Crystals of three elements, formation energy, mean nearest-neighbour distance, density of states near the Fermi level and density from calculation

For 13 crystals of three elements, the formation energy, mean nearest-neighbour distance, density of states near the Fermi level and density given below were calculated with LAK using VASP.

| crystal | structure | formation energy (eV/atom) | mean nearest-neighbour distance (Å) | DOS within 0.2 eV of the Fermi level (states/eV per atom) | density (g/cm³) |
|---|---|---|---|---|---|
| SrMg2Pb | P4/mmm | -0.05 | 3.35 | 0.49 | 4.5 |
| BaMgSi | P4/nmm | -0.40 | 3.03 | 0.08 | 3.7 |
| Sc2AsTe | R-3m | -1.31 | 2.81 | 0.48 | 5.1 |
| TaW2Mo | F-43m | -0.10 | 2.79 | 0.39 | 16.0 |
| Ni2AgSn | Heusler | 0.12 | 2.71 | 0.57 | 9.3 |
| Ca3InO | Pm-3m | -1.55 | 2.66 | 0.58 | 3.5 |
| YRu2Si2 | I4/mmm | -0.95 | 2.54 | 0.46 | 6.8 |
| CaNi2Ge2 | I4/mmm | -0.44 | 2.54 | 0.62 | 5.9 |
| Zr3CN | R3c | -1.09 | 2.31 | 0.73 | 6.5 |
| Al2SnC2 | P-3m1 | 0.44 | 2.20 | 0.23 | 4.6 |
| Ti4BN3 | Pm-3m | -1.53 | 2.16 | 0.34 | 5.0 |
| LaMnO3 | cubic perovskite | -3.08 | 2.13 | 0.10 | 6.6 |
| TiAl3N4 | P-43m | -1.37 | 1.92 | 0.54 | 3.5 |

Across the table, density does not follow formation energy in any evident way.